The density and volume per atom in this table come from PBE calculations in the unnamed plane-wave code and cover 10 crystals of the Cu3Au type that contain rhenium. The mean atomic mass column comes from the chemical formula alone.

```
crystal  density (g/cm³)  volume per atom (Å³)  mean atomic mass (u)
Re3I               16.92                 16.82                171.38
GdRe3              16.99                 17.49                178.97
ReBi3              13.08                 25.81                203.29
Nb3Re              10.91                 17.69                116.23
HfRe3              18.64                 16.41                184.28
Mg3Re               6.04                 17.82                 64.78
RePb3              13.33                 25.16                201.95
Sr3Re               5.75                 32.42                112.27
ReSb3              10.17                 22.52                137.87
YRe3               15.42                 17.43                161.88
```

The largest volume per atom in the table belongs to Sr3Re (32.42 Å³), the smallest to HfRe3 (16.41 Å³). Crystals with a higher density mostly have a smaller volume per atom, though not in every case.

One exception is ReBi3: its density is higher than that of Mg3Re (13.08 g/cm³ against 6.04 g/cm³), yet its volume per atom is larger (25.81 Å³ against 17.82 Å³). ReBi3 has the larger volume per atom and still the higher density. Density is the mean atomic mass over the volume per atom, and the atoms of ReBi3 are heavier on average, 203.29 u compared with 64.78 u for Mg3Re. RePb3 and Nb3Re likewise do not fit. Of the two, RePb3 has the higher density, 13.33 g/cm³ as opposed to 10.91 g/cm³, yet I get a volume per atom of 25.16 Å³ for RePb3, which is larger than the 17.69 Å³ of Nb3Re. I would have expected RePb3 to be less dense than Nb3Re, given its larger volume per atom. Its atoms are heavier on average, though (201.95 u against 116.23 u), and with density equal to mean atomic mass over volume per atom, that explains the result.